### Calculated ionisation energy, band gap and electron affinity of sheets that contain bismuth

Using r2SCAN as implemented in GPAW, we obtain the ionisation energy, band gap and electron affinity of 9 sheets that contain bismuth, shown in the table.

```
crystal       ionisation energy (eV)  band gap (eV)  electron affinity (eV)
CdBi2Te4                       5.453           1.07                    4.38
BiAsTe2Se                      5.276           0.68                    4.60
BiCl3                          8.007           3.76                    4.25
Bi2S2O                         5.519           2.29                    3.23
BiSb3Te3Se3                    5.340           0.74                    4.60
Bi2Sb4Te3Se6                   5.650           0.95                    4.70
MnBi2Te4                       5.054           1.06                    4.00
MnBi2Se4                       5.537           0.99                    4.54
BiI3                           6.813           2.91                    3.90
```

Of all crystals listed, BiCl3 shows the largest band gap, at 3.76 eV, while BiAsTe2Se shows the smallest, at 0.68 eV. A larger band gap largely goes together with a smaller electron affinity, though not for every pair of crystals.

The tendency does not hold for BiCl3 and Bi2S2O. With a band gap of 3.76 eV, BiCl3 exceeds Bi2S2O (2.29 eV) in this respect, but its electron affinity of 4.25 eV is larger than that of Bi2S2O, which is 3.23 eV. Averaged over the 5 crystals that contain tellurium, the band gap is 0.90 eV, compared with 2.49 eV for the rest.